Calculated degree of spin polarisation near the Fermi level, maximum atomic spin moment and density of states near the Fermi level of crystals of space group P4/mmm

Here we look at 8 crystals of space group P4/mmm. Their degree of spin polarisation near the Fermi level, maximum atomic spin moment and density of states near the Fermi level, as listed below, are results of calculations with MS2, performed in VASP. Only the mean atomic mass is not a calculated quantity here, as it follows from the formula.

| crystal | degree of spin polarisation (%) | mean atomic mass (u) | max. spin moment of an atom (μB) | DOS within 0.2 eV of the Fermi level (states/eV per atom) |
|---|---|---|---|---|
| FePd | 53.46 | 81.1 | 3.049 | 0.605 |
| ZrCrN2 | 1.16 | 42.8 | 2.576 | 0.326 |
| Co2AgIr | 41.98 | 104.5 | 2.149 | 0.683 |
| ZrVN2 | 20.39 | 42.5 | 1.806 | 0.279 |
| AgRu | 34.45 | 104.5 | 1.148 | 0.975 |
| TaFePb2O6 | 84.89 | 74.7 | 0.846 | 0.127 |
| Ba2NbRuO6 | 73.92 | 56.5 | 0.835 | 0.204 |
| TaRuPb2O6 | 90.13 | 79.2 | 0.759 | 0.223 |

When we compare degree of spin polarisation near the Fermi level and maximum atomic spin moment, we find that they tend to move in opposite directions: a higher degree of spin polarisation near the Fermi level mostly goes with a smaller maximum atomic spin moment. The tendency does not hold for every pair. Compare FePd and ZrVN2: FePd has the higher degree of spin polarisation near the Fermi level (53.46 % against 20.39 %), while its maximum atomic spin moment is larger (3.049 μB against 1.806 μB).